## Table of maximum atomic spin moment and gap between filled and empty levels for point defects in crystals that contain magnesium

Listed below are 11 point defects in crystals that contain magnesium with their maximum atomic spin moment and gap between filled and empty levels, all calculated in VASP with r2SCAN+D3(BJ). Relaxation of the crystal structures was done first, with r2SCAN.

```
crystal    crystal structure                                      defect  max. spin moment of an atom (μB)  gap between filled and empty levels (eV)
Mg2Sn3O8              P6_3mc  Mg vacancy (4-fold site), cell of 25 atoms                             0.557                                       0.7
MgBe4Se4S               Imm2                   P-doped, cell of 50 atoms                             0.307                                       0.7
Mg2SiSnN4                 Pc   N vacancy (site 1 of 4), cell of 31 atoms                             0.142                                       0.6
Na2MgC2O6                R-3                  Hg-doped, cell of 44 atoms                             0.421                                       0.6
Mg2CdSe3                  Cc                                    5.56% As                             0.321                                       0.4
MgSe                     R3m                   I-doped, cell of 24 atoms                             0.030                                       0.3
Mg3ZnO4                 Cmmm                Zn vacancy, cell of 31 atoms                             0.205                                       0.0
Mg4SiGeO8               P3m1  Mg vacancy (site 1 of 2), cell of 27 atoms                             0.357                                       0.0
MgSiAs2O8               Amm2  As vacancy (site 1 of 2), cell of 23 atoms                             0.805                                       0.0
MgO                rock salt                  Cu-doped, cell of 32 atoms                             0.644                                       0.0
MgZn2O3                   R3  Mg vacancy (site 1 of 2), cell of 23 atoms                             0.333                                       0.0
```

Across these crystals, the gap between filled and empty levels gives no clear guide to the maximum atomic spin moment. For the 7 crystals that contain oxygen, the mean maximum atomic spin moment comes to 0.475 μB. For the others it comes to 0.200 μB.